# Calculated density and volume per atom of crystals of space group Pm that contain nitrogen

Using UPET with PET-OMat-S, we obtained the density and volume per atom of 17 crystals of space group Pm that contain nitrogen, listed below. Unlike the other columns, the mean atomic mass follows from the composition.

| crystal | density (g/cm³) | volume per atom (Å³) | mean atomic mass (u) |
|---|---|---|---|
| Ga3AlN4 | 5.3 | 11.5 | 36.5 |
| Al3InN4 | 4.4 | 11.9 | 31.5 |
| ScGa3N4 | 5.2 | 12.5 | 38.8 |
| Si2Ge3SnN8 | 4.8 | 12.5 | 36.1 |
| GaAl3N4 | 3.9 | 10.9 | 25.8 |
| SiGe3Sn2N8 | 5.2 | 13.6 | 42.5 |
| Si3C3N8 | 3.3 | 8.4 | 16.6 |
| Al2Ga2AsN3 | 4.7 | 13.7 | 38.8 |
| AlGa2BAs2N2 | 4.9 | 15.1 | 44.4 |
| In2B2AsPN2 | 5.4 | 14.7 | 48.1 |
| AlIn2AsN2 | 5.7 | 17.6 | 59.9 |
| Si5SnN8 | 3.8 | 11.5 | 26.5 |
| AlGa2N3 | 5.1 | 11.4 | 34.7 |
| AlGaIn2N4 | 5.9 | 13.4 | 47.8 |
| Y2Sc5InN8 | 5.2 | 12.5 | 39.3 |
| ZrSiGe3SnN8 | 4.9 | 13.7 | 40.6 |
| AlIn2PN2 | 5.2 | 16.9 | 52.6 |

At the two ends of the density range sit AlGaIn2N4, with 5.9 g/cm³, and Si3C3N8, with 3.3 g/cm³. As a general tendency, the mean atomic mass is higher in crystals whose density is higher.

An exception appears for Ga3AlN4 and AlGa2BAs2N2, where Ga3AlN4 has the higher density (5.3 g/cm³ against 4.9 g/cm³) but a lower mean atomic mass (36.5 u against 44.4 u). Comparing AlGa2BAs2N2 and Ga3AlN4, the heavier atoms of AlGa2BAs2N2 are more than offset by the room they occupy: the volume per atom is 15.1 Å³ against 11.5 Å³. This is why AlGa2BAs2N2 is less dense. Some of the crystals considered here exist only on paper, and calculations like these cannot show whether all of them can be made.